The table lists maximum atomic spin moment, degree of spin polarisation near the Fermi level and lattice parameter a for 11 crystals of space group P3m1 that contain selenium. All values were calculated with rev-vdW-DF2 in VASP 6.6.1.

| crystal | max. spin moment of an atom (μB) | degree of spin polarisation (%) | a (Å) |
|---|---|---|---|
| VGe2SbSe5 | 2.0 | 97.5 | 3.907 |
| ZrVPtSe6 | 1.4 | 63.2 | 3.673 |
| VSnSe3S | 1.3 | 71.0 | 3.633 |
| CrTeSe | 2.6 | 55.6 | 3.604 |
| CrMoSnSe6 | 2.6 | 45.0 | 3.590 |
| TiVPtSe6 | 1.3 | 46.8 | 3.585 |
| ReSnSeS3 | 0.8 | 62.7 | 3.569 |
| V2Te3Se | 0.9 | 26.6 | 3.516 |
| Ti2CrSe4S2 | 2.4 | 44.6 | 3.454 |
| V2TeSeS2 | 0.7 | 25.9 | 3.309 |
| VWSeS3 | 0.7 | 40.5 | 3.203 |

Most pairs of crystals follow one pattern. The one with the larger lattice parameter a also has the higher degree of spin polarisation near the Fermi level. One exception is CrMoSnSe6 against ReSnSeS3. CrMoSnSe6 has the larger lattice parameter a (3.590 Å against 3.569 Å), but its degree of spin polarisation near the Fermi level is lower: 45.0 % against 62.7 %.

Averaged over the 5 crystals that contain sulfur, the lattice parameter a is 3.434 Å. For the others it is 3.646 Å. At 3.907 Å, the lattice parameter a of VGe2SbSe5 is the largest here. The lattice parameter a of VWSeS3, 3.203 Å, is the smallest.